### Calculated Fermi velocity, lattice parameter c and lattice parameter b of crystals of space group Pmmm

This table gives Fermi velocity, lattice parameter c and lattice parameter b for 6 crystals of space group Pmmm. None of these values are measured. They come from SCAN calculations carried out in VASP.

\begin{tabular}{lrrr}
\hline
crystal & mean Fermi velocity (×10⁵ m/s) & c (Å) & b (Å) \\
\hline
TiVSi2 & 4.320 & 4.2954 & 3.73 \\
TiTaSi2 & 5.828 & 4.5076 & 3.75 \\
TiNbSi2 & 5.349 & 4.5317 & 3.76 \\
HfTiSi2 & 4.954 & 4.4512 & 3.82 \\
VMoSi2 & 5.109 & 4.4069 & 3.84 \\
TiMoSi2 & 5.625 & 4.4561 & 3.95 \\
\hline
\end{tabular}

TiTaSi2 has the highest Fermi velocity in the table (5.828 ×10⁵ m/s), and TiVSi2 the lowest (4.320 ×10⁵ m/s). Crystals with a larger lattice parameter c mostly have a higher Fermi velocity as well, though this is a tendency and not a strict rule. The trend does not hold for TiNbSi2 and TiTaSi2. The lattice parameter c is 4.5317 Å for TiNbSi2 and 4.5076 Å for TiTaSi2, while the Fermi velocity is 5.349 ×10⁵ m/s and 5.828 ×10⁵ m/s respectively, so the Fermi velocity of TiNbSi2 is lower. The series TiVSi2 4.320 ×10⁵ m/s, TiNbSi2 5.349 ×10⁵ m/s, TiTaSi2 5.828 ×10⁵ m/s replaces one element by the next one down its group each time. The Fermi velocity goes up at each step.